Crystals of space group C2/m: calculated minimum optical phonon frequency, maximum zone-centre phonon frequency without LO shift and mean nearest-neighbour distance

For 17 crystals of space group C2/m, the minimum optical phonon frequency, maximum zone-centre phonon frequency without LO shift and mean nearest-neighbour distance were calculated with PET-OMat-S in UPET 0.3.1 and are given in the table.

| crystal | min. optical phonon at Γ (cm⁻¹) | max. phonon at Γ, no LO shift (cm⁻¹) | mean nearest-neighbour distance (Å) |
|---|---|---|---|
| Fe2Co2Ni | 106.84 | 281 | 2.4683 |
| TaCo5 | 124.39 | 242 | 2.4529 |
| ZrVCr4C4 | 126.98 | 698 | 1.9951 |
| Nb6C5N | 109.22 | 633 | 2.2097 |
| HfSiGe4N8 | 79.47 | 824 | 1.9356 |
| Nb3Mo2N5 | -153.21 | 639 | 2.1457 |
| Zr2Hf3C5 | 125.49 | 643 | 2.3271 |
| Zr4TiN5 | 130.12 | 521 | 2.2349 |
| Hf6C5N | 121.29 | 682 | 2.3100 |
| Li2AlNiO4 | -206.37 | 590 | 1.9420 |
| MnRhSb6 | 60.51 | 249 | 2.6371 |
| HfNbV2O8 | -934.50 | 716 | 2.0141 |
| CsCu3S2 | 42.71 | 312 | 2.4816 |
| Al3Cu3Ag2 | -67.11 | 309 | 2.5666 |
| Na2Cu2MoO6 | 49.14 | 707 | 2.0088 |
| Pt6WMo2 | 72.24 | 218 | 2.7509 |
| SiGe2Sn3N8 | 128.62 | 776 | 2.0016 |

Of all entries, HfSiGe4N8 has the highest maximum zone-centre phonon frequency without LO shift (824 cm⁻¹) and Pt6WMo2 the lowest maximum zone-centre phonon frequency without LO shift (218 cm⁻¹). Most crystals with a larger mean nearest-neighbour distance show a lower maximum zone-centre phonon frequency without LO shift.

An exception appears when Hf6C5N is compared with Li2AlNiO4. With a mean nearest-neighbour distance of 2.3100 Å against 1.9420 Å, Hf6C5N has the larger mean nearest-neighbour distance, while its maximum zone-centre phonon frequency without LO shift (682 cm⁻¹) is higher than that of Li2AlNiO4 (590 cm⁻¹). For the 4 crystals that contain hafnium, the mean maximum zone-centre phonon frequency without LO shift is 716 cm⁻¹, against 475 cm⁻¹ for the rest.

Imaginary phonon frequencies appear as negative entries in the table. A negative entry therefore marks the structure as unstable in this form.